Using LDA in Quantum ESPRESSO 7.5, band gaps were calculated for 10 crystals that contain iodine, and the table gives the results. All structures come from an earlier relaxation with rev-vdW-DF2, a different method. Unlike the other columns, the mean atomic mass comes from the formula, not from the calculations.

```
crystal      structure  band gap (eV)  mean atomic mass (u)
Cd2PI             P3m1          0.000                    96
SnPbI4            R-3m          1.774                   139
FeI2         CdI2 type          0.000                   103
Cd2Si2As3I3         Cm          0.000                    89
SnPbI2F2          P4mm          1.467                   103
ZnI2         CdI2 type          1.697                   106
SnPb2I6           P3m1          1.829                   144
FeCuI4            P2/m          0.000                   104
GeSnI2Br2          R3m          1.663                   101
La2GeI2           R-3m          0.301                   121
```

With a mean atomic mass of 103 u and 101 u, FeI2 and GeSnI2Br2 are close, but their band gap differs clearly, 0.000 eV against 1.663 eV. The mean atomic mass and the band gap tend to rise together: a crystal whose mean atomic mass is higher usually has a larger band gap. Compare FeCuI4 with GeSnI2Br2: FeCuI4 has the higher mean atomic mass, 104 u against 101 u, and still its band gap (0.000 eV) is smaller than that of GeSnI2Br2 (1.663 eV). On average, the band gap is 1.683 eV for the 4 crystals that contain tin and 0.333 eV for the others.